We calculated the distance to the site's neighbours and substitution energy of 10 carbon-doped crystals with r2SCAN. The calculations were run in VASP 6.6.1, and the results are collected in the table below.

| crystal | crystal structure | defect | mean distance to neighbours (Å) | substitution energy (eV) |
|---|---|---|---|---|
| AlRe3 | Cmcm | C-doped, cell of 24 atoms | 2.54 | 2.949 |
| YSc2N3 | P2/m | C-doped, cell of 24 atoms | 2.34 | 4.011 |
| ScInN2 | P2/m | C-doped, cell of 24 atoms | 2.32 | 3.539 |
| ScAlInN3 | P-3m1 | C-doped, cell of 48 atoms | 2.29 | 3.163 |
| InN | wurtzite | C-doped, cell of 36 atoms | 2.17 | 3.276 |
| GaIn3N4 | P3m1 | C-doped, cell of 32 atoms | 2.16 | 3.179 |
| TiMoN2 | P-3m1 | C-doped, cell of 36 atoms | 2.15 | 1.896 |
| Si6Ge | R3m | C-doped, cell of 42 atoms | 2.00 | 1.089 |
| MoB2 | P6/mmm | C-doped, cell of 24 atoms | 1.63 | 1.935 |
| LiRhB2 | P-6m2 | C-doped, cell of 24 atoms | 1.49 | 0.764 |

As a rule, crystals with a larger distance to the site's neighbours also have a higher substitution energy, though the tendency is not strict. C-doped AlRe3 and C-doped InN show an exception. The distance to the site's neighbours is larger for C-doped AlRe3 (2.54 Å, against 2.17 Å for C-doped InN), yet the substitution energy of C-doped AlRe3 is lower: 2.949 eV against 3.276 eV.

All defects considered here carry no charge. Their energies refer to atoms exchanged with the pure elements.